Calculations with CP2K at the rev-vdW-DF2 level furnish the density and effective electron mass of the 6 crystals of two elements collected in the following table.

```
crystal,structure,density (g/cm³),electron mass (mₑ)
MgF2,fluorite,3.4,0.50
HfO2,P4_2/nmc,10.7,0.78
CO2,P4_12_12,3.2,1.00
Rb2O,antifluorite,4.0,0.35
FeO4,C2/c,3.0,1.96
SiS2,Ibam,2.1,0.91
```

In most cases, the crystal with the higher density of a given pair is the one with the smaller effective electron mass. The tendency does not hold for HfO2 and MgF2. Although the density of HfO2 is higher (10.7 g/cm³ as against 3.4 g/cm³), its effective electron mass of 0.78 mₑ is larger than the 0.50 mₑ of MgF2. No crystal in the table exceeds HfO2 in density (10.7 g/cm³), and none falls below SiS2 (2.1 g/cm³).